**Films with (001) faces: electron affinity and minimum direct gap**

For 7 films with (001) faces, the electron affinity and minimum direct gap were calculated with PBEsol, using VASP 6.6.1, and the results are collected in the following table. Structural relaxation was carried out beforehand, with r2SCAN.

| crystal | crystal structure | film | electron affinity (eV) | minimum direct gap (eV) |
|---|---|---|---|---|
| RbF(001) | rock salt | 11.5 Å | 0.743 | 5.02 |
| NaBF4(001) | Cmcm | 3.5 Å | 1.522 | 7.84 |
| InAs(001) | Pa-3 | 3.8 Å | 3.663 | 1.85 |
| BiS2(001) | C2/m | 22.0 Å | 3.912 | 1.35 |
| Ag4WO4(001) | I4/mmm | 9.7 Å | 3.924 | 1.40 |
| SiGeO4(001) | P2/c | 9.3 Å | 3.970 | 3.41 |
| HfSe2(001) | P2_1/c | 13.2 Å | 4.459 | 1.06 |

The largest electron affinity is found for HfSe2(001) and the smallest for RbF(001). As the minimum direct gap increases, the electron affinity mostly decreases. Not every pair follows this pattern. For SiGeO4(001) the minimum direct gap is 3.41 eV and for BiS2(001) it is 1.35 eV, so SiGeO4(001) has the larger minimum direct gap, yet the electron affinity of SiGeO4(001), 3.970 eV, is larger than the 3.912 eV of BiS2(001).